# Crystals of three elements: densities of states near the Fermi level

Calculated densities of states near the Fermi level of 13 crystals of three elements are given below. Method: LDA. Program: FLEUR. Structures: relaxed with PBEsol prior to these calculations. Mean atomic masses are taken from the formulas, not from the calculations.

| crystal | mean atomic mass (u) | DOS within 0.2 eV of the Fermi level (states/eV per atom) |
|---|---|---|
| Si3GeC2 (P3m1) | 30 | 0.25 |
| Al4CoNi3 (P4/mmm) | 43 | 0.47 |
| Ti2GeC (P6_3/mmc) | 45 | 0.39 |
| HfTiC2 (Pmmn) | 63 | 0.15 |
| CaIrSi3 (I4mm) | 63 | 0.37 |
| Al3Cu2Pt (P4/mmm) | 67 | 0.27 |
| Nb2InC (P6_3/mmc) | 78 | 0.44 |
| ZrW4C5 (P-6m2) | 89 | 0.35 |
| TlBiO3 (cubic perovskite) | 92 | 0.39 |
| Hf2TaC3 (P-3m1) | 96 | 0.24 |
| Cd4Te3Se (P4/mmm) | 114 | 0.39 |
| TaBiSe4 (Cmmm) | 118 | 0.23 |
| In3CuAu2 (P3m1) | 134 | 0.37 |

In this table, density of states near the Fermi level does not follow mean atomic mass in any clear way. Density of states near the Fermi level: maximum 0.47 states/eV per atom (Al4CoNi3), minimum 0.15 states/eV per atom (HfTiC2).